## Band gap on the k-point mesh and net spin moment per atom for a set of crystals that contain lanthanum

For 10 crystals that contain lanthanum, the band gap on the k-point mesh and net spin moment per atom below were calculated with PBE+U in VASP. Zero stands for any gap under 0.1 eV. The formula alone fixes the mean atomic mass, so it is not a result of the calculations.

| crystal | gap on the k-point mesh (eV) | mean atomic mass (u) | net moment per atom (μB) |
|---|---|---|---|
| La2TlCoO6 (P2_1/c) | 0.98 | 63.7 | 0.00 |
| BaLa2Fe2O7 (I4/mmm) | 2.88 | 53.2 | 0.00 |
| La2NiGeO6 (R-3) | 3.75 | 50.5 | 0.00 |
| LaV2BiO8 (I-4m2) | 3.27 | 48.1 | 0.00 |
| CaLaCrO4 (Cmcm) | 2.97 | 42.1 | 0.00 |
| CaLaV2O6 (P2_1) | 0.00 | 37.7 | 0.04 |
| La2MgVO6 (R-3) | 1.75 | 44.9 | 0.10 |
| K2La2V3O10 (I4/mmm) | 1.00 | 39.3 | 0.18 |
| La2Ti3CoO10 (I-4m2) | 1.90 | 40.0 | 0.19 |
| LaMnBO5 (P3_1) | 0.92 | 35.6 | 0.38 |

As a tendency, the mean atomic mass is lower where the net spin moment per atom is larger. La2Ti3CoO10 and CaLaV2O6 go against it. Although the net spin moment per atom of La2Ti3CoO10 (0.19 μB) is larger than that of CaLaV2O6 (0.04 μB), its mean atomic mass (40.0 u) is higher than the 37.7 u of CaLaV2O6.